### Calculated mean nearest-neighbour distance and surface energy of films with (001) faces

This table gives 17 films with (001) faces and their mean nearest-neighbour distance and surface energy. All values come from PBEsol calculations run in VASP.

| crystal | crystal structure | film | mean nearest-neighbour distance (Å) | surface energy (J/m²) |
|---|---|---|---|---|
| InN(001) | rock salt | 20.9 Å | 2.3161 | 0.93 |
| HfGeO4(001) | I4_1/a | 5.2 Å | 1.8312 | 1.13 |
| BaO2(001) | I4/mmm | 10.3 Å | 1.8753 | 0.29 |
| ZrNb(001) | P2_1/m | 5.7 Å | 2.7300 | 1.88 |
| AuPt3(001) | C2/c | 6.9 Å | 2.7438 | 1.65 |
| AuO2(001) | I4_1/amd | 11.8 Å | 2.0551 | 1.51 |
| In(001) | I4/mmm | 10.8 Å | 3.2900 | 0.58 |
| Fe2MoB4(001) | Immm | 6.3 Å | 1.9390 | 2.77 |
| InS(001) | Pnnm | 5.9 Å | 2.4310 | 0.65 |
| YN(001) | rock salt | 12.1 Å | 2.3532 | 1.13 |
| Co2SiGe(001) | P2_1 | 4.5 Å | 2.2661 | 2.15 |
| Pd(001) | Fd-3m | 6.6 Å | 2.5902 | 1.77 |
| NiAs2(001) | Pnnm | 5.4 Å | 2.2633 | 1.30 |
| Na3PS4(001) | I-43m | 10.4 Å | 2.3422 | 0.31 |
| MnAl2FeSn2(001) | P-4m2 | 6.0 Å | 2.5795 | 1.02 |
| CoSi(001) | P2_13 | 8.8 Å | 2.2887 | 2.26 |
| Al3Ni2Rh(001) | C2/m | 6.2 Å | 2.4626 | 1.74 |

The surface energy does not follow the mean nearest-neighbour distance in any clear way here. The smallest mean nearest-neighbour distance is found for HfGeO4(001), with 1.8312 Å. The largest is found for In(001), with 3.2900 Å. The mean nearest-neighbour distance of InS(001) and Al3Ni2Rh(001) is nearly the same (2.4310 Å and 2.4626 Å). Their surface energy values, 0.65 J/m² and 1.74 J/m², are clearly apart.